Each row is one of 9 films that contain iron. The columns hold mean nearest-neighbour distance and surface energy. The values come from PET-MAD-S 1.6 calculations run in UPET 0.3.1.

| crystal | crystal structure | film | mean nearest-neighbour distance (Å) | surface energy (J/m²) |
|---|---|---|---|---|
| TaFeP(001) | Pnma | 10.3 Å | 2.3368 | 3.1 |
| FeTe2(001) | Pnnm | 9.7 Å | 2.4780 | 1.1 |
| FeNiB2(010) | P2_1/m | 7.5 Å | 1.9041 | 3.0 |
| FeAsS(001) | P2_1/c | 5.2 Å | 2.2022 | 1.1 |
| Fe2SiP(010) | Pmc2_1 | 5.9 Å | 2.1345 | 3.6 |
| Fe2S3(0001) | R-3c | 4.6 Å | 2.1145 | 1.0 |
| NaFeAs(100) | P4/nmm | 5.8 Å | 2.4808 | 1.1 |
| FeAsCl(010) | Pmn2_1 | 11.4 Å | 2.2496 | 1.8 |
| FeSi(001) | P2_13 | 6.6 Å | 2.2866 | 2.7 |

The mean nearest-neighbour distance ranges from 1.9041 Å for FeNiB2(010) to 2.4808 Å for NaFeAs(100). The mean nearest-neighbour distance does not follow the surface energy in any clear way here.